Calculations with PBE, run in GPAW 26.7.0, gave the maximum gap near the Fermi level and maximum shift of a host atom of 15 point defects in crystals that contain indium, which are listed in the table.

```
crystal,crystal structure,defect,max. gap near the Fermi level (eV),max. shift of a host atom (Å)
AlInO3,P6_3/mmc,"F interstitial, cell of 31 atoms",2.29,1.40
Ga3InAs4,P-43m,"As vacancy, cell of 31 atoms",0.48,0.92
AlIn3O6,R3,"O interstitial, cell of 41 atoms",1.23,0.85
LiInTe2,I-42d,"Te vacancy, cell of 31 atoms",1.13,0.76
ScIn3O6,R3,"Sc interstitial, cell of 31 atoms",0.73,0.75
In2CdSe4,P-42m,"Cd vacancy, cell of 27 atoms",0.43,0.74
KInBr2,P-3m1,"Br interstitial, cell of 37 atoms",2.32,0.73
Cs2InAgBr6,Fm-3m,"H interstitial, cell of 31 atoms",0.53,0.72
GaInAs2,P-4m2,"As vacancy, +1.5% biaxial strain in the (001) plane, cell of 31 atoms",0.42,0.56
AlInAs2,P-4m2,"As vacancy, cell of 31 atoms",0.81,0.56
InP,wurtzite,"P vacancy, cell of 35 atoms",0.55,0.33
ZnAlInS4,R3m,"Al-on-Zn antisite, cell of 28 atoms",1.43,0.27
Al3InO6,R3,"Al-on-In antisite, cell of 40 atoms",3.73,0.22
GaInSe2,–,"In-on-Ga antisite, sheet, cell of 32 atoms",1.59,0.17
AlIn3P4,P-43m,"P-on-In antisite, cell of 32 atoms",0.51,0.10
```

Of the crystals in the table, the F interstitial in AlInO3 had the largest maximum shift of a host atom, at 1.40 Å, and the P-on-In antisite in AlIn3P4 the smallest maximum shift of a host atom, at 0.10 Å. The values did not reveal any clear link between the maximum gap near the Fermi level and the maximum shift of a host atom. With a maximum gap near the Fermi level of 2.29 eV for the F interstitial in AlInO3 and 2.32 eV for the Br interstitial in KInBr2, the two crystals were close in maximum gap near the Fermi level, yet their maximum shift of a host atom came out clearly apart, at 1.40 Å and 0.73 Å.